Defect formation energy and density of states near the Fermi level computed for a set of point defects in crystals that contain copper

Each of the 10 point defects in crystals that contain copper in the table was calculated with r2SCAN in VASP 6.6.1, and the table gives the resulting defect formation energy and density of states near the Fermi level.

```
crystal,crystal structure,defect,defect formation energy (eV),DOS within 0.4 eV of the Fermi level (states/eV per atom)
Ba2Cu3O5,Cmmm,"Cu vacancy (site 2 of 2), cell of 49 atoms",1.373,0.26
Y2InCu,P4/mmm,"Cu vacancy, cell of 31 atoms",0.746,0.74
TaAlCu2,P4/mmm,"Al vacancy, cell of 31 atoms",2.026,0.52
Mg6CuSb,Amm2,"Cu vacancy, cell of 31 atoms",0.304,0.33
ThCu2,P6/mmm,"Ar interstitial, cell of 37 atoms",5.706,0.66
Cu3Au,Cu3Au type,"Au-on-Cu antisite, cell of 32 atoms",0.366,0.28
Cu6SnO8,Fm-3m,"Sn-on-Cu antisite, cell of 30 atoms",-0.458,0.43
CuAsS,Pnma,"Cu interstitial, cell of 25 atoms",1.803,0.14
Ba2LuCu3O6,P4/mmm,"Lu interstitial, cell of 49 atoms",-0.527,0.17
LiBeCuIr,F-43m,"Li-on-Be antisite, cell of 32 atoms",1.334,0.27
```

Of all the entries, the Cu vacancy in Y2InCu reaches the highest density of states near the Fermi level and the Cu interstitial in CuAsS the lowest, with 0.74 states/eV per atom and 0.14 states/eV per atom respectively. Within this set, there is no evident tendency linking defect formation energy with density of states near the Fermi level.